Effective hole mass and band gap of crystals of space group Cmmm

For 6 crystals of space group Cmmm, the effective hole mass and band gap given here were calculated with PBE, using FLEUR MaX-R8.1. The column for mean atomic mass needs no calculation, since it follows from the chemical formula.

```
crystal  hole mass (mₑ)  band gap (eV)  mean atomic mass (u)
ScTaO4              2.3          2.597                 48.32
HfSnO4              1.8          2.176                 60.20
ZrHfO4              2.1          3.604                 55.62
YTaO4               2.4          2.721                 55.64
ZrGeO4              1.7          1.310                 37.98
Sc3AlN4             0.3          0.308                 27.23
```

The band gap is largest for ZrHfO4 and smallest for Sc3AlN4, with values of 3.604 eV and 0.308 eV. The effective hole mass and the band gap tend to rise together: a larger effective hole mass usually comes with a larger band gap. For ScTaO4 (effective hole mass 2.3 mₑ, band gap 2.597 eV) and ZrHfO4 (effective hole mass 2.1 mₑ, band gap 3.604 eV), the tendency fails: the larger effective hole mass belongs to ScTaO4, yet its band gap is smaller.